## Density of states near the Fermi level, mean nearest-neighbour distance, maximum atomic spin moment and degree of spin polarisation near the Fermi level for a set of crystals of space group P4/mmm that contain copper

What follows is a table of 12 crystals of space group P4/mmm that contain copper with their density of states near the Fermi level, mean nearest-neighbour distance, maximum atomic spin moment and degree of spin polarisation near the Fermi level, each value calculated with PBEsol in VASP.

| crystal | DOS within 0.2 eV of the Fermi level (states/eV per atom) | mean nearest-neighbour distance (Å) | max. spin moment of an atom (μB) | degree of spin polarisation (%) |
|---|---|---|---|---|
| In2CoCu | 0.40 | 2.699 | 0.69 | 15.56 |
| BaMnCu2 | 0.67 | 2.670 | 3.73 | 33.05 |
| AlNi6Cu | 1.08 | 2.470 | 0.42 | 39.27 |
| MnCu3N | 0.45 | 2.061 | 2.95 | 50.66 |
| Ca2FeCuO4 | 0.42 | 2.037 | 2.57 | 54.17 |
| Ca2NiCuO6 | 0.87 | 2.010 | 0.27 | 54.27 |
| Ca2MnCuO6 | 0.63 | 2.001 | 1.99 | 55.16 |
| Sr2CoCuO6 | 0.65 | 2.032 | 1.85 | 62.47 |
| Sr2CrCuO4 | 0.36 | 2.113 | 3.11 | 66.11 |
| CoCuAg2 | 0.87 | 2.689 | 1.74 | 66.41 |
| AlCo2Cu | 1.23 | 2.428 | 0.62 | 73.15 |
| Co2Cu | 1.37 | 2.340 | 1.73 | 80.90 |

Sorting the table by mean nearest-neighbour distance does not bring the degree of spin polarisation near the Fermi level into any recognisable order. In2CoCu comes out with the largest mean nearest-neighbour distance in the table (2.699 Å), and Ca2MnCuO6 with the smallest mean nearest-neighbour distance (2.001 Å). In2CoCu and CoCuAg2 have nearly the same mean nearest-neighbour distance, 2.699 Å and 2.689 Å, yet their degrees of spin polarisation near the Fermi level differ clearly, at 15.56 % and 66.41 %.